Ionisation energy, minimum direct gap and electron affinity of films that contain oxygen, calculated values

We report the ionisation energy, minimum direct gap and electron affinity of 15 films that contain oxygen. Each value was calculated with PBEsol, as implemented in SIESTA 5.4.2. The calculations start from structures previously relaxed with PBE.

| crystal | crystal structure | film | ionisation energy (eV) | minimum direct gap (eV) | electron affinity (eV) |
|---|---|---|---|---|---|
| Ta2O5(010) | Pmmn | 13.1 Å | 5.5 | 1.91 | 4.7 |
| MgZnO2(11-20) | P3m1 | 4.9 Å | 5.3 | 2.15 | 3.2 |
| MgZrO3(11-20) | R3c | 8.0 Å | 6.4 | 3.74 | 2.7 |
| KSbO3(11-20) | R-3 | 11.0 Å | 6.1 | 2.21 | 3.8 |
| LiTaO3(0001) | R-3 | 19.3 Å | 6.8 | 4.41 | 2.4 |
| KBrO3(11-20) | R3m | 12.1 Å | 6.5 | 4.14 | 2.4 |
| Al2O3(110) | C2/m | 8.6 Å | 6.6 | 3.20 | 3.4 |
| Sc2Si2O7(110) | C2/m | 5.1 Å | 6.8 | 3.56 | 3.3 |
| AlInCdO4(11-20) | R3m | 8.4 Å | 5.8 | 1.12 | 4.7 |
| SiGeO4(010) | P2_1/c | 6.6 Å | 8.4 | 2.73 | 5.7 |
| InCu3O2(0001) | R-3m | 9.8 Å | 4.6 | 0.23 | 4.4 |
| TiO2(010) | Pbca | 9.3 Å | 7.7 | 2.59 | 5.1 |
| In2O3(010) | Pbcn | 11.2 Å | 6.3 | 0.16 | 6.1 |
| RbLuSO(11-20) | R3m | 3.7 Å | 4.6 | 2.98 | 1.6 |
| TaNbO5(100) | Pmn2_1 | 7.7 Å | 6.4 | 2.80 | 4.1 |

Values of the electron affinity lie between 1.6 eV, for RbLuSO(11-20), and 6.1 eV, for In2O3(010). Where the minimum direct gap is larger, the electron affinity is usually smaller.

Compared with InCu3O2(0001), SiGeO4(010) has a larger minimum direct gap (2.73 eV against 0.23 eV) but a larger electron affinity (5.7 eV against 4.4 eV), contrary to the trend. For the 3 crystals that contain indium, the mean electron affinity is 5.1 eV. The remaining crystals average 3.5 eV.